## Calculated work function and density of states near the Fermi level for single layers

None of the values in this table are measured. The work function and density of states near the Fermi level of these 10 single layers come from PBEsol calculations carried out in Quantum ESPRESSO.

```
crystal  work function (eV)  DOS within 0.2 eV of the Fermi level (states/eV per atom)
NbMoS4                6.050                                                       0.48
Nb2ReS6               5.747                                                       0.39
TiMo2S6               5.727                                                       0.23
Ta2PdS6               5.534                                                       0.16
VSnSe4                5.398                                                       0.45
ZrTe2                 4.984                                                       0.33
IrMoS4                4.875                                                       0.38
TiMoTe4               4.809                                                       0.63
TiTe2                 4.805                                                       0.48
HfTe2                 4.746                                                       0.29
```

The density of states near the Fermi level and the work function of these crystals do not follow each other in any clear way. The density of states near the Fermi level runs from 0.16 states/eV per atom for Ta2PdS6 up to 0.63 states/eV per atom for TiMoTe4.